**Sheets that contain chlorine: ionisation energy, electron affinity and minimum direct gap**

Calculations with HSE06@PBE, carried out in GPAW 26.7.0, provide the ionisation energy, electron affinity and minimum direct gap of the 9 sheets that contain chlorine listed in the table below. Structural relaxation had been carried out beforehand with r2SCAN+D3(BJ), and the resulting structures were used without further change.

| crystal | form | ionisation energy (eV) | electron affinity (eV) | minimum direct gap (eV) |
|---|---|---|---|---|
| YCl3 | 2 layers | 9.3 | 2.833 | 6.435 |
| CdCl2 | parallel, Cl over Cl | 8.9 | 3.757 | 5.151 |
| AlClO | 3 layers | 8.9 | 1.413 | 7.588 |
| MgCd2Cl6 | 3 layers | 8.9 | 3.612 | 5.296 |
| AlCl3 | 3 layers | 8.8 | 1.989 | 6.845 |
| ZnGeCl6 | single layer | 8.7 | 4.656 | 4.054 |
| Cd3Br4Cl2 | 2 layers | 8.1 | 3.785 | 4.418 |
| Mg3ICl5 | single layer | 7.9 | 1.766 | 6.149 |
| Cd2I3Cl | single layer | 6.9 | 3.755 | 3.131 |

Among these crystals, the electron affinity is largest for ZnGeCl6 (4.656 eV) and smallest for AlClO (1.413 eV). In most cases, a larger electron affinity is accompanied by a smaller minimum direct gap. The tendency does not hold for Cd3Br4Cl2 and Cd2I3Cl. The electron affinity is 3.785 eV for Cd3Br4Cl2 and 3.755 eV for Cd2I3Cl, but the minimum direct gap of Cd3Br4Cl2, 4.418 eV, is larger than the 3.131 eV of Cd2I3Cl. With values of 3.757 eV and 3.755 eV, CdCl2 and Cd2I3Cl are nearly alike in electron affinity, whereas their minimum direct gap of 5.151 eV and 3.131 eV sets them clearly apart. The mean electron affinity is 3.727 eV for the 4 crystals that contain cadmium and 2.531 eV for those that do not.